### Crystals that contain gallium, formation energy and mean nearest-neighbour distance

I ran PBE calculations in CP2K 2026.2 for 19 crystals that contain gallium, and the table collects their formation energy and mean nearest-neighbour distance. The mean atomic mass needs no calculation and follows directly from each formula.

```
crystal,structure,mean atomic mass (u),formation energy (eV/atom),mean nearest-neighbour distance (Å)
Sr2TaGaO6,C2/m,52.2,-2.8032,2.115
Sr2NbGaO6,Fm-3m,43.4,-2.6737,2.164
GaInAg2O4,P2/m,58.0,-1.0731,2.078
LaYGa4Pt4,P4mm,128.7,-0.9499,2.664
Sc2GaInN4,I4/mmm,41.3,-0.8441,2.210
AlGa2N3,R3,34.7,-0.8045,1.933
AlGa2P3,P3m1,43.2,-0.5268,2.383
AlGa5PN5,Cm,39.7,-0.4889,1.995
AlGaInP3,P3m1,50.7,-0.4133,2.410
TiNbGa6,C2/m,69.9,-0.3403,2.690
Ti3Ga,P6_3/mmc,53.3,-0.3298,2.807
Ga8P3N5,P3m1,45.0,-0.2587,2.074
AlGaIn2SbAs3,R3m,84.1,-0.2581,2.570
Ga2SbAs,P-4m2,84.0,-0.2302,2.571
Ga4Sb3P,P-43m,84.4,-0.2049,2.547
Al2GaIn3Sb4As2,Cm,92.1,-0.1732,2.642
GaP,NiAs type,50.3,0.0065,2.596
Ga2SbN,P3m1,68.8,0.2057,2.183
MnCr3GaSn,P4mm,66.6,0.2271,2.511
```

I see a general tendency for a higher mean atomic mass to go with a larger mean nearest-neighbour distance. One exception is Ga4Sb3P: its mean atomic mass is higher than that of Ti3Ga (84.4 u against 53.3 u), yet its mean nearest-neighbour distance is smaller (2.547 Å against 2.807 Å).